### Minimum direct gap and electron affinity of films that contain hafnium

Here 12 films that contain hafnium are set side by side by their minimum direct gap and electron affinity. Every value was computed with PBE using CP2K. Before these calculations, the crystal structures had been relaxed with a different method, PBEsol.

```
crystal          crystal structure    film  minimum direct gap (eV)  electron affinity (eV)
SrHfO3(100)                 I4/mcm  11.4 Å                     3.96                    2.13
HfSiO4(110)                  F-43m   5.8 Å                     0.86                    4.41
HfGeO4(100)                   Cmmm   9.7 Å                     0.63                    7.19
Hf2AgN3(11-20)                R-3m   9.8 Å                     1.79                    2.63
CaHfO2F2(11-20)                R3m   7.4 Å                     4.26                    1.36
HfTiO4(010)                     Pc   9.4 Å                     2.92                    4.66
BaSrHf2O6(100)               I-42m  11.6 Å                     3.83                    2.18
MgHf2O5(001)                  Cmcm  10.4 Å                     3.97                    1.69
Sr2HfSnO6(100)                I4/m   8.5 Å                     2.42                    3.64
HfSnS4(110)                   Imma  10.2 Å                     1.13                    5.20
HfCdAs2O8(100)               I-4m2  10.3 Å                     2.86                    4.84
ZrHfO4(100)                   P2_1   5.0 Å                     3.47                    3.94
```

- The largest minimum direct gap in the table belongs to CaHfO2F2(11-20), at 4.26 eV, while HfGeO4(100) sits at the other end with 0.63 eV.
- There is a general trend linking the two properties. Crystals whose electron affinity is larger mostly have a minimum direct gap that is smaller.
- HfTiO4(010) and Hf2AgN3(11-20) go against the tendency: HfTiO4(010) has the larger electron affinity of the two (4.66 eV against 2.63 eV), while its minimum direct gap is larger (2.92 eV against 1.79 eV).